For 17 crystals that contain germanium, the mean nearest-neighbour distance and density given here were obtained from calculations with PBEsol, performed in GPAW. The mean atomic mass given in the table is not a result of the calculations. It follows directly from the chemical formula.

| crystal | structure | mean nearest-neighbour distance (Å) | mean atomic mass (u) | density (g/cm³) |
|---|---|---|---|---|
| PdPt5Ge3 | Amm2 | 2.498 | 144.41 | 15.881 |
| PdPtGe | I-4m2 | 2.519 | 124.71 | 12.707 |
| Ge2SnPb2C | I-4m2 | 2.503 | 115.06 | 7.404 |
| Ta2NbGe6 | C222 | 2.655 | 98.95 | 10.372 |
| ZnGeSb2 | I-42d | 2.617 | 95.38 | 5.669 |
| BaGe2 | I4_1/amd | 2.772 | 94.20 | 5.724 |
| La2Ru6SiGe3 | P-6m2 | 2.584 | 94.18 | 9.218 |
| BeCdGe2As4 | I-4 | 2.361 | 70.80 | 5.284 |
| Ge4Sn3C3 | Cm | 2.183 | 68.27 | 6.072 |
| Ge11C | P3m1 | 2.341 | 67.58 | 5.305 |
| HfGeSO2 | P4/mmm | 2.285 | 63.04 | 6.327 |
| TiGe | zinc blende | 2.494 | 60.25 | 4.187 |
| Si6Ge3Sn2C | P1 | 2.225 | 52.99 | 4.274 |
| Ca4SiGe | P4/mmm | 3.078 | 43.50 | 2.410 |
| Zn3SiGe2C3S3 | P31m | 2.047 | 41.81 | 4.761 |
| K2GeF6 | P-3m1 | 2.049 | 29.42 | 3.447 |
| SiGeO4 | C222_1 | 1.660 | 27.45 | 3.152 |

The values of the density span the interval between 2.410 g/cm³, found for Ca4SiGe, and 15.881 g/cm³, found for PdPt5Ge3. The density and the mean atomic mass vary largely in the same direction: a higher density usually coincides with a higher mean atomic mass.

HfGeSO2 and ZnGeSb2 do not follow the tendency. The density is 6.327 g/cm³ for HfGeSO2 and 5.669 g/cm³ for ZnGeSb2, so higher for HfGeSO2, while the mean atomic mass of HfGeSO2 (63.04 u) is lower than that of ZnGeSb2 (95.38 u). The volume per atom of ZnGeSb2 is 27.939 Å³, whereas that of HfGeSO2 is 16.545 Å³. Because density is the mean atomic mass divided by this volume, the more spacious arrangement of ZnGeSb2 makes it the less dense crystal even though its atoms are heavier.